## Table of lattice thermal conductivity at 300 K, density and mean nearest-neighbour distance for crystals that contain indium

For 7 crystals that contain indium, we calculated the lattice thermal conductivity at 300 K, density and mean nearest-neighbour distance with PET-OMat-S, using UPET 0.3.1. The results are collected in the table below. Keep in mind that the mean atomic mass comes from the formula alone, not from the calculations.

| crystal | structure | lattice thermal conductivity at 300 K (W/(m K)) | mean atomic mass (u) | density (g/cm³) | mean nearest-neighbour distance (Å) |
|---|---|---|---|---|---|
| In2S3 | I4_1md | 1.6 | 65.2 | 3.4 | 2.457 |
| InCuSe2 | I-42d | 5.5 | 84.1 | 5.5 | 2.496 |
| Ga2In2Sb3As | Pmm2 | 8.5 | 101.2 | 5.3 | 2.690 |
| InAlSb2 | P-4m2 | 13.5 | 96.3 | 4.8 | 2.753 |
| GaInO3 | P6_3/mmc | 16.8 | 46.5 | 6.4 | 2.018 |
| GaInP2 | P3m1 | 40.2 | 61.6 | 4.3 | 2.437 |
| Ga3InP4 | I-42m | 42.3 | 56.0 | 4.2 | 2.409 |

Of all entries, InAlSb2 has the largest mean nearest-neighbour distance (2.753 Å), while GaInO3 has the smallest (2.018 Å). As a rule, the mean nearest-neighbour distance tends to be larger where the mean atomic mass is higher. An example that does not fit is Ga2In2Sb3As, whose mean atomic mass (101.2 u) is higher than that of InAlSb2 (96.3 u), although its mean nearest-neighbour distance (2.690 Å) is smaller than that of InAlSb2 (2.753 Å).